# Crystals of space group Immm: computed lattice parameter b, phonon-limited resistivity at 300 K, lattice parameter c and density

Below you will find lattice parameter b, phonon-limited resistivity at 300 K, lattice parameter c and density of 14 crystals of space group Immm. The numbers come from r2SCAN calculations run in the unnamed plane-wave code.

| crystal | b (Å) | resistivity from phonons at 300 K (μΩ cm) | c (Å) | density (g/cm³) |
|---|---|---|---|---|
| Cu2Rh | 3.63 | 9.7 | 7.864 | 10.286 |
| Rh2Ru | 3.79 | 8.0 | 8.051 | 12.465 |
| PdRh2 | 3.81 | 11.9 | 8.137 | 12.258 |
| Au2Pt | 4.06 | 2.9 | 8.607 | 19.520 |
| Ti2VC3 | 4.26 | 28.7 | 9.049 | 5.223 |
| VMo3 | 4.39 | 4.9 | 8.788 | 9.378 |
| TiMo3 | 4.42 | 8.9 | 8.936 | 8.925 |
| WMo3 | 4.46 | 5.6 | 8.919 | 12.467 |
| NbMo3 | 4.50 | 4.7 | 9.017 | 9.788 |
| Nb2NiSi2 | 5.04 | 25.4 | 7.734 | 7.066 |
| Nb2CuSi2 | 5.15 | 23.6 | 7.624 | 6.996 |
| Nb2PtSi2 | 5.23 | 26.6 | 7.756 | 9.497 |
| Sc2AlSi2 | 5.52 | 19.3 | 8.067 | 3.285 |
| Zr2AlSi2 | 5.61 | 22.6 | 7.921 | 5.137 |

In most cases a higher phonon-limited resistivity at 300 K goes along with a lower density. PdRh2 and VMo3 are a case where it does not hold. PdRh2 has 11.9 μΩ cm for phonon-limited resistivity at 300 K and VMo3 has 4.9 μΩ cm, yet the density of PdRh2 is higher, at 12.258 g/cm³ against 9.378 g/cm³. Taking the 5 crystals that contain silicon as one group, their mean phonon-limited resistivity at 300 K is 23.5 μΩ cm, while the rest of the table averages 9.5 μΩ cm. Of all the crystals listed, Ti2VC3 has the highest phonon-limited resistivity at 300 K (28.7 μΩ cm) and Au2Pt the lowest (2.9 μΩ cm).